## Table: volume per atom and minimum direct gap for crystals of space group P4/nmm

This table lists the volume per atom and minimum direct gap of 9 crystals of space group P4/nmm. All values were calculated with r2SCAN in GPAW.

| crystal | volume per atom (Å³) | minimum direct gap (eV) |
|---|---|---|
| KMnAs | 24.72 | 1.2 |
| KMgSb | 31.78 | 1.8 |
| KMgAs | 26.72 | 1.8 |
| CsCuCl2 | 27.63 | 2.1 |
| CsNaTe | 40.71 | 2.7 |
| KLiTe | 29.97 | 3.1 |
| GeClF | 17.25 | 3.3 |
| PbBrCl | 30.04 | 3.3 |
| BaBrF | 25.75 | 5.4 |

For BaBrF the minimum direct gap is 5.4 eV. No crystal in the table goes above that. For KMnAs it is 1.2 eV, and none goes below. In this table, knowing the volume per atom of a crystal tells you little about its minimum direct gap. The two are not clearly linked. The mean minimum direct gap is 2.0 eV for the 4 crystals that contain potassium. It is 3.4 eV for the others in the table.